The following table gives electron affinity, ionisation energy and band gap for 12 films with (010) faces that contain oxygen. Each value is a calculated one. The method is HSE06@PBE, and the program is GPAW 26.7.0. These calculations start from structures relaxed beforehand with PBEsol.

<table>
<tr><th>crystal</th><th>crystal structure</th><th>film</th><th>electron affinity (eV)</th><th>ionisation energy (eV)</th><th>band gap (eV)</th></tr>
<tr><td>SiGeO4(010)</td><td>Pc</td><td>14.1 Å</td><td>4.5</td><td>9.40</td><td>4.900</td></tr>
<tr><td>Li2TaNbO6(010)</td><td>Amm2</td><td>6.6 Å</td><td>3.1</td><td>9.03</td><td>5.974</td></tr>
<tr><td>HfGeO4(010)</td><td>P2_1/m</td><td>7.8 Å</td><td>2.9</td><td>8.69</td><td>5.754</td></tr>
<tr><td>MgTa2O6(010)</td><td>Pmn2_1</td><td>11.0 Å</td><td>3.0</td><td>8.42</td><td>5.451</td></tr>
<tr><td>MgZn2O3(010)</td><td>Imm2</td><td>19.4 Å</td><td>4.4</td><td>7.67</td><td>3.274</td></tr>
<tr><td>Cs2BrClO6(010)</td><td>Cm</td><td>9.6 Å</td><td>1.7</td><td>7.54</td><td>5.790</td></tr>
<tr><td>BaSeO3(010)</td><td>P2_1/m</td><td>5.6 Å</td><td>1.5</td><td>7.27</td><td>5.822</td></tr>
<tr><td>LiHC2O2(010)</td><td>P-1</td><td>9.4 Å</td><td>2.8</td><td>7.25</td><td>4.467</td></tr>
<tr><td>Na2LiN3O6(010)</td><td>Imm2</td><td>10.3 Å</td><td>2.1</td><td>6.48</td><td>4.348</td></tr>
<tr><td>CdPbO2(010)</td><td>P2_1/m</td><td>6.0 Å</td><td>2.8</td><td>5.86</td><td>3.064</td></tr>
<tr><td>Sn2PbO3(010)</td><td>P2_1/m</td><td>5.9 Å</td><td>3.4</td><td>5.00</td><td>1.621</td></tr>
<tr><td>ZrO2(010)</td><td>P2_1/c</td><td>7.8 Å</td><td>1.3</td><td>4.82</td><td>3.523</td></tr>
</table>

The band gap and the ionisation energy tend to rise together. A larger band gap usually goes with a higher ionisation energy. BaSeO3(010) and SiGeO4(010) go against this trend. BaSeO3(010) has the larger band gap of the two, 5.822 eV against 4.900 eV. Yet its ionisation energy is lower: 7.27 eV against 9.40 eV. The band gap is largest for Li2TaNbO6(010), at 5.974 eV. It is smallest for Sn2PbO3(010), at 1.621 eV.